## Point defects in crystals that contain gallium compared by maximum shift of a host atom and gap between filled and empty levels

These 9 point defects in crystals that contain gallium are listed with their maximum shift of a host atom and gap between filled and empty levels, which we calculated with PBE+D3(BJ) in the unnamed code.

```
crystal        crystal structure                                                                      defect  max. shift of a host atom (Å)  gap between filled and empty levels (eV)
GaIn3Se3S                   P3m1                                                Ga vacancy, cell of 31 atoms                          1.072                                      0.00
Ga9In3Te2SeS9               P31m                                           In interstitial, cell of 25 atoms                          0.442                                      0.00
Ga4TeSe3                    P3m1                                                Te vacancy, cell of 31 atoms                          0.336                                      0.15
Ga3InTe2Se2                 P3m1                                  Te vacancy (site 1 of 2), cell of 31 atoms                          0.234                                      0.04
GaIn3Se4                    P3m1                           Ga-on-In antisite (site 3 of 3), cell of 32 atoms                          0.181                                      0.32
Ga3InS4                     P3m1                                   S vacancy (site 2 of 4), cell of 31 atoms                          0.153                                      0.48
Ga2In2TeSe3                  R3m                           Te-on-Se antisite (site 3 of 3), cell of 32 atoms                          0.075                                      0.09
Ga2In2Se3S                  P3m1  Se-on-S antisite, +1% biaxial strain in the (0001) plane, cell of 32 atoms                          0.047                                      0.25
Ga3InSe2S2                  P3m1                            S-on-Se antisite (site 1 of 2), cell of 32 atoms                          0.036                                      0.92
```

As the maximum shift of a host atom goes up, the gap between filled and empty levels mostly goes down. The trend fails for the Ga-on-In antisite in GaIn3Se4 and the Te-on-Se antisite in Ga2In2TeSe3. The Ga-on-In antisite in GaIn3Se4 leads in maximum shift of a host atom, 0.181 Å to 0.075 Å, and yet its gap between filled and empty levels of 0.32 eV is larger than the 0.09 eV of the Te-on-Se antisite in Ga2In2TeSe3.